Point defects in crystals that contain sulfur: change in volume per atom and distance to the site's neighbours

The table lists the change in volume per atom and distance to the site's neighbours of 9 point defects in crystals that contain sulfur, calculated with PET-OMat-S in UPET.

| crystal | crystal structure | defect | change in volume (%) | mean distance to neighbours (Å) |
|---|---|---|---|---|
| K2S | antifluorite | As-doped, cell of 24 atoms | 2.652 | 3.3442 |
| RbLaS2 | R-3m | Se-doped, cell of 28 atoms | 0.827 | 3.0350 |
| PbS | rock salt | 6.25% In | −0.854 | 2.9304 |
| Pb2SeS | P4/mmm | 12.5% Br, +0.75% biaxial strain in the (001) plane | 0.722 | 3.2282 |
| Li2S | antifluorite | Na-doped, cell of 48 atoms | 1.853 | 2.6150 |
| Zn2SeS | I-42m | 12.5% P | 0.513 | 2.2999 |
| Cd2HgSeS2 | P3m1 | Mn-doped, cell of 24 atoms | −1.500 | 2.4528 |
| Cd2SeS | R3m | 25% As, +0.5% biaxial strain in the (0001) plane | 0.675 | 2.6066 |
| KS | P-62m | 16.7% Br | 3.068 | 3.0850 |

Crystals with a larger change in volume per atom mostly have a larger distance to the site's neighbours as well. Na-doped Li2S goes against this: its change in volume per atom is larger than that of Pb2SeS with 12.5% Br (1.853 % against 0.722 %), yet its distance to the site's neighbours is smaller (2.6150 Å against 3.2282 Å). Likewise, Cd2SeS with 25% As and PbS with 6.25% In do not follow the trend. Of the two, Cd2SeS with 25% As has the larger change in volume per atom (0.675 % against −0.854 %), while its distance to the site's neighbours, 2.6066 Å, is smaller than the 2.9304 Å of PbS with 6.25% In. Of all entries, As-doped K2S has the largest distance to the site's neighbours, at 3.3442 Å, and Zn2SeS with 12.5% P the smallest, at 2.2999 Å.